Calculated band gap, effective electron mass and effective hole mass of crystals of four elements

For 10 crystals of four elements, band gap, effective electron mass and effective hole mass were calculated with RPBE in SIESTA and are tabulated below. Structures were relaxed beforehand with PBEsol. The column of mean atomic mass needs no calculation, since the formula fixes it.

```
crystal,structure,mean atomic mass (u),band gap (eV),electron mass (mₑ),hole mass (mₑ)
SrLa3As3S,P-6m2,95.15,0.67,0.877,0.35
Zn4Cd3SnO8,Cm,52.84,0.78,0.762,0.99
HfTiGe2O6,I4mm,46.76,1.59,0.445,0.65
ScAl2GaO6,Pm,26.46,3.53,0.423,3.12
Hf3Si2GeN8,Pm,55.45,2.13,0.405,1.59
KBi4IO6,P6/mmm,91.49,2.04,0.320,1.53
AlGaIn4P6,P3m1,61.82,0.73,0.155,0.26
MgCd3Se3S,R3m,78.81,1.28,0.128,0.34
YGa3In2N6,P3m1,50.98,0.76,0.125,0.43
AlGa2InS6,R3,47.36,1.26,0.116,0.64
```

The largest band gap belongs to ScAl2GaO6 (3.53 eV), the smallest to SrLa3As3S (0.67 eV). Where the band gap is larger, the effective hole mass is usually larger too. This does not hold for MgCd3Se3S and Zn4Cd3SnO8. Although MgCd3Se3S has the larger band gap (1.28 eV against 0.78 eV), its effective hole mass of 0.34 mₑ is smaller than the 0.99 mₑ of Zn4Cd3SnO8. The 4 crystals that contain oxygen have a mean band gap of 1.98 eV, the others one of 1.14 eV.